**Crystals of space group C222_1 compared by maximum atomic spin moment and volume per atom**

Below are 13 crystals of space group C222_1. For each, maximum atomic spin moment and volume per atom were computed with PBE+U in VASP.

```
crystal	max. spin moment of an atom (μB)	volume per atom (Å³)
Na7GdIn4	7.1	30.08
Rb2MnGe2O6	4.6	17.75
MnFe2Co2O8	4.3	11.05
Cs2FeGe2O6	3.7	18.79
K2FeGe2O6	3.7	16.80
Rb2FeGe2O6	3.7	17.39
NbCrCuO4	3.7	15.99
MgVOF3	1.9	12.81
K2NiSn2O6	1.8	18.98
Rb2NiSn2O6	1.8	19.71
Cs2NiGe2O6	1.8	18.23
Na3LiV2O7	0.0	13.89
Y3VO7	0.0	12.97
```

Volume per atom and maximum atomic spin moment show no clear relation in this table. At the top for volume per atom stands Na7GdIn4, with 30.08 Å³. At the bottom stands MnFe2Co2O8, with 11.05 Å³. Whether each of these crystals can be made is not shown by such calculations. Some are purely hypothetical.